Crystals of four elements: minimum optical phonon frequency and band gap

The values in the following table are the minimum optical phonon frequency and band gap of 14 crystals of four elements. I obtained them from PBEsol calculations carried out in the unnamed plane-wave code.

```
crystal	min. optical phonon at Γ (cm⁻¹)	band gap (eV)
Mg2SiSnN4 (I-4)	225.8	2.10
ZrHfTiN3 (I4mm)	145.4	0.00
TiTaVAl5 (P4/mmm)	143.4	0.00
ZrHfWMo3 (R3m)	131.3	0.00
YAlAsN (P3m1)	113.7	1.62
VAlAsN (P3m1)	99.2	0.00
RbTi2PC (P4mm)	63.8	0.00
Al2In2SbP3 (Amm2)	49.4	0.55
Mg3Zn3Se2S4 (P3m1)	32.1	1.70
CuAuPd2Sn2 (P-3m1)	25.7	0.00
MgHg5Te3Se3 (P3m1)	14.7	0.00
Sr2HfTiO6 (I4/m)	-28.2	2.78
ZrVW2N2 (Amm2)	-58.8	0.00
ZrTiMo2N4 (P4mm)	-133.3	0.00
```

I find the highest minimum optical phonon frequency for Mg2SiSnN4 and the lowest for ZrTiMo2N4, at 225.8 cm⁻¹ and −133.3 cm⁻¹ respectively. Knowing the band gap of a crystal in this table tells little about its minimum optical phonon frequency. Band gaps calculated with PBEsol are usually smaller than measured ones. The phonon frequencies below follow the usual convention: an imaginary frequency is printed as a negative number. A single negative value is enough to show that this form of the structure is not stable.